Lattice parameter a, shear modulus and elastic constant C11 in a set of crystals of the CsCl type

The 9 crystals of the CsCl type in the table below are compared by their lattice parameter a, shear modulus and elastic constant C11, which were computed with MACE at the MACE-MPA-0 level. The column for mean atomic mass follows from the formula alone and is therefore not a calculated result.

| crystal | mean atomic mass (u) | a (Å) | shear modulus (GPa) | C11 (GPa) |
|---|---|---|---|---|
| ZrRu | 96 | 3.2775 | 73.69 | 334.7 |
| GaCo | 64 | 2.8818 | 76.39 | 241.3 |
| AlNi | 43 | 2.8846 | 70.02 | 213.7 |
| FeMo | 76 | 2.9945 | 35.21 | 201.9 |
| GaNi | 64 | 2.9179 | 35.33 | 168.4 |
| MgRh | 64 | 3.1343 | 57.23 | 162.8 |
| InNi | 87 | 3.1482 | 36.48 | 141.9 |
| MgAu | 111 | 3.3015 | 27.73 | 91.9 |
| LiAg | 57 | 3.1808 | 15.35 | 45.9 |

Of all the crystals in the table, GaCo has the highest shear modulus at 76.39 GPa, while LiAg has the lowest shear modulus at 15.35 GPa. There is a tendency in the table for a higher elastic constant C11 to go together with a higher shear modulus, even if not every crystal fits it.

An example that breaks the trend is FeMo, whose elastic constant C11 of 201.9 GPa is higher than the 162.8 GPa of MgRh, but whose shear modulus of 35.21 GPa is lower than the 57.23 GPa of MgRh. The series AlNi 70.02 GPa, GaNi 35.33 GPa, InNi 36.48 GPa shows no steady trend in shear modulus as one element is replaced by the next one down its group.